# Young's modulus and bulk modulus: values for crystals of three elements

For each of 8 crystals of three elements, the table records the Young's modulus and bulk modulus as calculated with PBE in the unnamed plane-wave code.

| crystal | structure | Young's modulus (GPa) | bulk modulus (GPa) |
|---|---|---|---|
| Pb2SeS | R-3m | 71.73 | 50 |
| Ba3SrSi8 | R32 | 84.04 | 54 |
| AlBSb2 | R3m | 99.39 | 62 |
| Y2Al5In | I4/mmm | 132.43 | 71 |
| MgHfO3 | P4/mbm | 125.83 | 163 |
| ReMoO6 | P4/nmm | 232.32 | 169 |
| TiSi5C6 | P3m1 | 252.22 | 201 |
| Hf3Ti2N5 | C2/m | 393.45 | 253 |

No crystal in the table exceeds the bulk modulus of Hf3Ti2N5, which is 253 GPa, and none falls below that of Pb2SeS, which is 50 GPa. A higher bulk modulus generally goes with a higher Young's modulus in this table, with some exceptions. One exception is MgHfO3: its bulk modulus of 163 GPa is higher than the 71 GPa of Y2Al5In, but its Young's modulus, 125.83 GPa, is lower than that of Y2Al5In, 132.43 GPa.